Here are 12 silicon-doped crystals with their substitution energy, distance to the site's neighbours and change in volume per atom. None of these numbers were measured. They come from PET-OMat-S+D3(BJ) calculations run in UPET.

| crystal | crystal structure | defect | substitution energy (eV) | mean distance to neighbours (Å) | change in volume (%) |
|---|---|---|---|---|---|
| Sb2TeSeS | R3m | Si-doped, cell of 35 atoms | 0.0 | 2.2000 | -1.306 |
| Al3GaO6 | R3 | Si-doped, cell of 40 atoms | -0.5 | 1.8455 | -2.094 |
| NbInO4 | P2/c | Si-doped, cell of 24 atoms | -0.7 | 1.8696 | -5.873 |
| GaInS3 | R3c | Si-doped, cell of 40 atoms | 0.4 | 2.3531 | -0.688 |
| Al5In2As4P3 | R3m | Si-doped, cell of 42 atoms | 2.1 | 2.4356 | 0.756 |
| InSe | P6_3/mmc | Si-doped, cell of 32 atoms | 1.2 | 2.4417 | -1.298 |
| InBi3Se6 | Cm | Si-doped, cell of 30 atoms | 0.8 | 2.8308 | -1.707 |
| Al2CS | P3m1 | Si-doped, cell of 36 atoms | 1.5 | 1.7807 | -0.459 |
| Ga4TeSeS2 | P3m1 | Si-doped, cell of 32 atoms | 1.2 | 2.2729 | 0.270 |
| ScAlIn2N4 | P-42m | Si-doped, cell of 32 atoms | 0.1 | 1.7873 | -1.086 |
| As2Te3 | R-3m | Si-doped, cell of 35 atoms | 0.0 | 2.7898 | -0.779 |
| AlGa2P3 | P6_3mc | Si-doped, cell of 36 atoms | 2.2 | 2.3840 | 0.870 |

In most cases, the crystal with the larger change in volume per atom also has the higher substitution energy. Si-doped As2Te3 and Si-doped InBi3Se6 go against the trend. The change in volume per atom is -0.779 % for Si-doped As2Te3 and -1.707 % for Si-doped InBi3Se6. But the substitution energy is 0.0 eV for Si-doped As2Te3 and 0.8 eV for Si-doped InBi3Se6, so it is lower for Si-doped As2Te3. Si-doped AlGa2P3 has the highest substitution energy in the table, at 2.2 eV. Si-doped NbInO4 has the lowest, at -0.7 eV. Si-doped Sb2TeSeS and Si-doped InSe have nearly the same change in volume per atom, -1.306 % and -1.298 %. Their substitution energy differs clearly, though: 0.0 eV against 1.2 eV.

The defect energies refer to the pure elements as the source and sink of atoms. The defects themselves are neutral.